I calculated the density and volume per atom of 7 crystals that contain silicon with RPBE+D3(BJ), using VASP, and put the results in the table below. The average atomic mass is fixed by the formula, so it doesn't depend on the calculations.

| crystal | structure | mean atomic mass (u) | density (g/cm³) | volume per atom (Å³) |
|---|---|---|---|---|
| Si3N4 | P-43m | 20 | 3.57 | 9.3 |
| SiC | P6_3mc | 20 | 3.47 | 9.6 |
| SiC | wurtzite | 20 | 3.47 | 9.6 |
| SiC | zinc blende | 20 | 3.47 | 9.6 |
| MoSi2 | P6_222 | 51 | 7.25 | 11.6 |
| MoSi2 | I4/mmm | 51 | 7.23 | 11.6 |
| SiO2 | I4/mmm | 20 | 1.89 | 17.6 |

As a rough trend, the entries with a higher mean atomic mass also have a higher density. The density ranges from 1.89 g/cm³ for SiO2 up to 7.25 g/cm³ for MoSi2 (P6_222).